### Crystals that contain tin compared by volume per atom and density of states near the Fermi level

Here we have 10 crystals that contain tin, and for each one the volume per atom and density of states near the Fermi level were calculated with PBE, using CP2K.

\begin{tabular}{lrr}
\hline
crystal & volume per atom (Å³) & DOS within 0.2 eV of the Fermi level (states/eV per atom) \\
\hline
SnBi2Se2S (Imm2) & 27.9 & 0.5 \\
CaLiSn2 (F-43m) & 26.9 & 0.5 \\
Y2GaSn2Sb (Amm2) & 26.4 & 0.4 \\
Si3GeSn2 (Imm2) & 25.9 & 0.1 \\
Mg2SnPCl3 (P4/mmm) & 24.4 & 0.1 \\
YAuSn (P6\_3mc) & 24.1 & 0.1 \\
TaVSnC (Pmm2) & 17.7 & 0.6 \\
Li2AuSn (F-43m) & 17.6 & 0.3 \\
Si3Ge2SnC2 (Pmm2) & 17.2 & 0.3 \\
Ga2Ni3Sn2 (Cm) & 16.9 & 0.5 \\
\hline
\end{tabular}

Sorting by density of states near the Fermi level leaves the volumes per atom scattered, so for this set there is no clear link between them.

These calculations don't tell us whether all of these crystals can actually be made, and some of them exist only on paper.